Below are calculated values of the mean nearest-neighbour distance and formation energy for 9 crystals that contain cadmium. The method is SevenNet-l3i5, and the program is SevenNet. The mean atomic mass in the table was not calculated. It is taken from the formula.

| crystal | structure | mean atomic mass (u) | mean nearest-neighbour distance (Å) | formation energy (eV/atom) |
|---|---|---|---|---|
| Cd5Te4S | R3m | 110 | 2.779 | -0.4813 |
| Cd6TeSe2S3 | P4/mmm | 88 | 2.774 | -0.4302 |
| Cd2SeS | P4/nmm | 84 | 2.732 | -0.4896 |
| CdO | wurtzite | 64 | 2.229 | -1.0130 |
| Zn2CdS3 | Cmc2_1 | 57 | 2.397 | -0.7522 |
| CdRh2O4 | spinel | 55 | 2.101 | -0.8250 |
| MgCd2TeO6 | Fm-3m | 47 | 2.108 | -1.2413 |
| MgZn2CdO4 | Pm | 41 | 2.023 | -1.6077 |
| Mg2Zn3CdO6 | Cm | 38 | 2.012 | -1.7483 |

In most cases, a larger mean nearest-neighbour distance goes with a higher mean atomic mass. The tendency fails for Zn2CdS3 and CdO. Of the two, Zn2CdS3 has the larger mean nearest-neighbour distance, with 2.397 Å against 2.229 Å. But the mean atomic mass of Zn2CdS3 is lower: 57 u against 64 u. Of all crystals in the table, Cd5Te4S has the largest mean nearest-neighbour distance, at 2.779 Å. The smallest mean nearest-neighbour distance belongs to Mg2Zn3CdO6, at 2.012 Å.